Calculations with PET-MAD-S 1.6 in UPET 0.3.1 gave the bulk modulus, density, mean nearest-neighbour distance and Young's modulus of the 14 crystals that contain arsenic in this table.

\begin{tabular}{lrrrr}
\hline
crystal & bulk modulus (GPa) & density (g/cm³) & mean nearest-neighbour distance (Å) & Young's modulus (GPa) \\
\hline
SnAs (rock salt) & 69 & 6.73 & 2.881 & 92.19 \\
Hg3As2 (Pn-3m) & 50 & 9.18 & 2.805 & 19.85 \\
Ba2Cd2BiAsF2 (P4mm) & 41 & 6.77 & 2.749 & 56.41 \\
Cs2AuAsCl6 (P4/mmm) & 27 & 4.30 & 2.736 & 33.14 \\
Cs2AgAsCl6 (P4/mmm) & 27 & 3.83 & 2.733 & 35.34 \\
GaIn2Sb2As (Cm) & 48 & 5.59 & 2.595 & 65.24 \\
In8SbAsP6 (Cm) & 60 & 4.99 & 2.573 & 72.16 \\
Ga3In2As5 (C2) & 59 & 5.41 & 2.495 & 85.68 \\
ZnSiSbAs (I2\_12\_12\_1) & 60 & 4.93 & 2.469 & 91.34 \\
Li2AlCuAs2 (R3m) & 42 & 3.99 & 2.464 & 71.51 \\
TaCu3As2I2 (Cmm2) & 28 & 6.34 & 2.461 & 45.38 \\
Al5InSbAs3P2 (P1) & 66 & 3.80 & 2.448 & 92.21 \\
GaIn3As2N2 (Pm) & 88 & 6.16 & 2.226 & 101.45 \\
In4B2As3P3 (Cm) & 77 & 5.18 & 2.217 & 105.10 \\
\hline
\end{tabular}

As a tendency, the bulk modulus is higher where the Young's modulus is higher. Compare Ba2Cd2BiAsF2 and Hg3As2: Ba2Cd2BiAsF2 has the higher Young's modulus (56.41 GPa, 19.85 GPa), but the lower bulk modulus (41 GPa, 50 GPa).

The Young's modulus ranges from 19.85 GPa for Hg3As2 to 105.10 GPa for In4B2As3P3. Averaged over the 6 crystals that contain indium, the Young's modulus is 86.97 GPa, against 55.65 GPa for the others.